The table below lists the density and lattice parameter a of 17 crystals of the Cu3Au type, calculated with LDA in VASP.

```
crystal  density (g/cm³)  a (Å)
Sr3Ca               2.75   5.68
NaSc3               2.76   4.56
ScAl3               3.19   4.03
Ca3Lu               3.57   5.16
LiY3                4.23   4.75
Si3Sn               4.80   4.12
Ti3Sn               6.47   4.07
ScGa3               6.58   4.00
LiIn3               6.78   4.41
GaSb3               7.34   4.62
ScIn3               7.63   4.39
TiCo3               8.93   3.49
Ni3Ge               9.70   3.49
V3Pt               10.91   3.76
GaPt3              18.79   3.87
AgPt3              19.14   3.92
TaOs3              21.49   3.87
```

No crystal in the table exceeds the density of TaOs3, which is 21.49 g/cm³, and none falls below that of Sr3Ca, which is 2.75 g/cm³. In general, the density is lower where the lattice parameter a is larger, with some exceptions. The tendency does not hold for GaSb3 and ScAl3: with 4.62 Å the lattice parameter a of GaSb3 is larger than the 4.03 Å of ScAl3, while the density of GaSb3, 7.34 g/cm³, is higher than that of ScAl3, 3.19 g/cm³.